### Tabulated maximum gap near the Fermi level and maximum atomic spin moment of point defects in crystals that contain oxygen

This table collects the maximum gap near the Fermi level and maximum atomic spin moment of 10 point defects in crystals that contain oxygen. Each value was calculated in VASP with r2SCAN. The crystal structures used in these calculations had previously been relaxed with PBEsol.

```
crystal    crystal structure                                      defect  max. gap near the Fermi level (eV)  max. spin moment of an atom (μB)
AlIn3O6                   R3  In vacancy (site 3 of 3), cell of 39 atoms                                 2.0                             0.465
WMoO6                   Cmm2                                     4.17% N                                 0.6                             0.517
Hf2SiGeO8                I-4  Hf vacancy (site 2 of 2), cell of 23 atoms                                 3.7                             0.786
Zr2SiGeO8              P-4m2                  Sb-doped, cell of 24 atoms                                 2.8                             0.229
ZrHfO4                P2_1/m                                     12.5% F                                 3.9                             0.352
NaNO3                   R-3c                  Si-doped, cell of 30 atoms                                 3.4                             0.248
Sc2AlGaO6                 R3                  Pb-doped, cell of 40 atoms                                 2.1                             0.215
TiSnO4                  Cmmm                   V-doped, cell of 24 atoms                                 0.9                             0.982
SiO2                P4_12_12           Cu interstitial, cell of 25 atoms                                 1.1                             0.305
LaAlO3                  R-3c                  Nb-doped, cell of 40 atoms                                 2.8                             1.505
```

Among these crystals, ZrHfO4 with 12.5% F has the largest maximum gap near the Fermi level, at 3.9 eV, and WMoO6 with 4.17% N the smallest, at 0.6 eV. The values in the table reveal no clear connection between maximum gap near the Fermi level and maximum atomic spin moment.